Calculated with MACE-MPA-0 in MACE: density, mean nearest-neighbour distance and formation energy for 14 crystals of space group P2_1/c. Mean atomic mass is taken from the formula alone.

```
crystal,density (g/cm³),mean nearest-neighbour distance (Å),mean atomic mass (u),formation energy (eV/atom)
CoCuTe4,7.8,2.606,105,-0.134
Hg3Cl2O2,8.0,2.320,101,-0.565
Ba2Bi2O5,7.1,2.250,86,-2.055
WS2,7.9,2.365,83,-0.379
TaRuS4,6.8,2.388,68,-0.497
YTaO4,6.9,2.029,56,-3.371
Ni2SiGe,7.0,2.315,55,-0.410
ZrS2,4.2,2.579,52,-1.433
GeTe2O6,4.9,1.913,47,-1.409
La2MgTiO6,5.9,2.077,45,-3.431
TcO2,6.6,1.962,43,-1.573
GeSe2O6,4.1,1.765,36,-1.214
FeNiB2,7.1,1.949,34,-0.291
Zn3P2O8,3.8,1.647,30,-2.094
```

On the whole, mean nearest-neighbour distance follows mean atomic mass: the higher the mean atomic mass, the larger the mean nearest-neighbour distance, with exceptions. Ba2Bi2O5 and ZrS2 go against this: Ba2Bi2O5 has the higher mean atomic mass (86 u against 52 u) but the smaller mean nearest-neighbour distance (2.250 Å against 2.579 Å). Of all entries, CoCuTe4 has the largest mean nearest-neighbour distance, 2.606 Å, and Zn3P2O8 the smallest mean nearest-neighbour distance, 1.647 Å.